The Fermi velocity and density of states near the Fermi level of crystals of space group P4/mmm

Using GPAW at the LDA level, we have calculated the Fermi velocity and density of states near the Fermi level of 17 crystals of space group P4/mmm, and the table below sets them side by side. The geometries entering these calculations come from a prior relaxation with PBE. Unlike the other columns, the mean atomic mass is not calculated but simply read off from the formula.

```
crystal,mean Fermi velocity (×10⁵ m/s),DOS within 0.2 eV of the Fermi level (states/eV per atom),mean atomic mass (u)
MnFe3,2.36,1.3,55.6
MnNi,3.23,0.8,56.8
CrMoN2,3.58,0.8,44.0
MnPt,4.55,0.6,125.0
Ti2PN,5.12,0.6,35.2
MnPd,4.98,0.5,80.7
MnAl2Cu,4.14,0.5,43.1
Al2CoRh,3.08,0.4,54.0
GaAgTeSe,7.98,0.4,96.0
Zn2NiPd,5.73,0.4,74.0
GaInTeSe,8.48,0.4,97.8
InCu,11.21,0.4,89.2
Zn2GaNi,7.93,0.3,64.8
Al2CuRh,7.23,0.3,55.1
MgHgS2,5.59,0.2,72.3
CdSnSeS,7.35,0.2,85.5
CdPbSeS,6.42,0.2,107.7
```

We can see a general tendency here: where the Fermi velocity is higher, the density of states near the Fermi level is mostly lower. The tendency does not hold for GaAgTeSe and MgHgS2. With a higher Fermi velocity (7.98 ×10⁵ m/s against 5.59 ×10⁵ m/s), GaAgTeSe still has a higher density of states near the Fermi level (0.4 states/eV per atom against 0.2 states/eV per atom).